Calculated change in volume per atom and distance to the site's neighbours for point defects in crystals that contain mercury

The following data cover 10 point defects in crystals that contain mercury. For each, the table gives the change in volume per atom and distance to the site's neighbours, calculated with r2SCAN+D3(BJ)-ATM in the unnamed code.

\begin{tabular}{lrrrr}
\hline
crystal & crystal structure & defect & change in volume (\%) & mean distance to neighbours (Å) \\
\hline
SrHg & CsCl type & In-doped, cell of 32 atoms & 0.6 & 3.45 \\
Zn2CdHgTe2Se2 & Pm & 25\% Sb & 2.0 & 2.93 \\
HgTe & zinc blende & Zr-doped, cell of 32 atoms & 0.6 & 2.83 \\
Ga2HgSe4 & I-4 & 25\% Bi & 8.0 & 2.77 \\
CuAgHgSiSe4 & I-4 & Cd-doped, cell of 32 atoms & -0.1 & 2.68 \\
Ag2HgSiTe2Se2 & C2 & Li-doped, cell of 32 atoms & -0.6 & 2.66 \\
Ag2HgSiS4 & I-42m & In-doped, cell of 32 atoms & 0.9 & 2.61 \\
HgS & zinc blende & As-doped, cell of 54 atoms & 0.5 & 2.49 \\
HgSe & R3m & P-doped, −1.2\% biaxial strain in the (111) plane, cell of 32 atoms & -0.8 & 2.44 \\
HgO & Pnma & Au-doped, cell of 32 atoms & -1.2 & 2.04 \\
\hline
\end{tabular}

Of the crystals listed, In-doped SrHg has the largest distance to the site's neighbours, at 3.45 Å, and Au-doped HgO has the smallest distance to the site's neighbours, at 2.04 Å. Broadly, the distance to the site's neighbours follows the change in volume per atom: a larger change in volume per atom mostly goes with a larger distance to the site's neighbours. Compare Ga2HgSe4 with 25% Bi with In-doped SrHg: the change in volume per atom of Ga2HgSe4 with 25% Bi is larger (8.0 % against 0.6 %), while its distance to the site's neighbours is smaller (2.77 Å against 3.45 Å). This runs against the tendency.